The following table contains calculated band gap, ionisation energy and mean nearest-neighbour distance for 9 films that contain scandium. The calculations used r2SCAN as implemented in the unnamed plane-wave code.

```
crystal,crystal structure,film,band gap (eV),ionisation energy (eV),mean nearest-neighbour distance (Å)
Sc5AlN6(100),C2/m,13.2 Å,0.5,3.4,2.15
Sc4AlN5(100),I4/m,6.9 Å,1.4,3.7,2.05
Y2Sc2Si3(11-20),P-6m2,4.7 Å,0.2,3.5,2.70
ScTaO4(110),P2/c,11.0 Å,3.8,6.7,1.91
ScGa3C3(11-20),P-6m2,6.9 Å,0.5,3.8,1.98
ScAlN2(010),Pna2_1,10.3 Å,3.0,4.7,1.90
Sc2TeS2(010),Immm,10.1 Å,1.6,5.7,2.57
YSc2N3(110),I4/mmm,9.3 Å,0.4,3.3,2.22
ScTlS2(11-20),P6_3/mmc,7.5 Å,2.1,5.0,2.61
```

In general, the band gap is larger where the ionisation energy is higher. Sc2TeS2(010) and ScAlN2(010) are one exception. Sc2TeS2(010) has the higher ionisation energy of the two, 5.7 eV compared with 4.7 eV, while its band gap, 1.6 eV, is smaller than that of ScAlN2(010), 3.0 eV. The ionisation energy is highest for ScTaO4(110), at 6.7 eV, and lowest for YSc2N3(110), at 3.3 eV.